Table of band gap, ionisation energy and electron affinity for films that contain zinc

The table lists the band gap, ionisation energy and electron affinity of 8 films that contain zinc, calculated with PBEsol in GPAW 26.7.0. The crystal structures come from an earlier relaxation with LDA.

```
crystal          crystal structure                     film  band gap (eV)  ionisation energy (eV)  electron affinity (eV)
Li3Zn2SbO6(010)               C2/m                   13.4 Å           2.50                     5.6                    3.09
Mg2ZnO3(10-10)               P-3m1                    5.1 Å           1.94                     5.9                    3.92
ZnCd2Te2Se(010)               Imm2                    4.3 Å           1.53                     5.2                    3.63
ZnCdO2(11-20)                  R3m                    8.3 Å           0.78                     5.6                    4.87
ZnHg2Te3(010)                    –  13 Å, Te at the surface           0.72                     4.8                    4.11
LiZnSb(11-20)               P6_3mc                    8.7 Å           0.64                     4.0                    3.38
ZnHg2Te2Se(010)                  –  13 Å, Se at the surface           0.50                     5.0                    4.51
ZnHg2Te2S(010)                   –   13 Å, S at the surface           0.31                     5.1                    4.78
```

Li3Zn2SbO6(010) has the largest band gap, 2.50 eV, and ZnHg2Te2S(010) the smallest, 0.31 eV. In most cases, the crystals with the larger band gap also have the higher ionisation energy.

One exception is ZnHg2Te3(010). Its band gap is larger than that of ZnHg2Te2S(010), 0.72 eV against 0.31 eV, but its ionisation energy is lower, 4.8 eV against 5.1 eV. Averaged over the 3 crystals that contain oxygen, the band gap is 1.74 eV, against 0.74 eV for the others.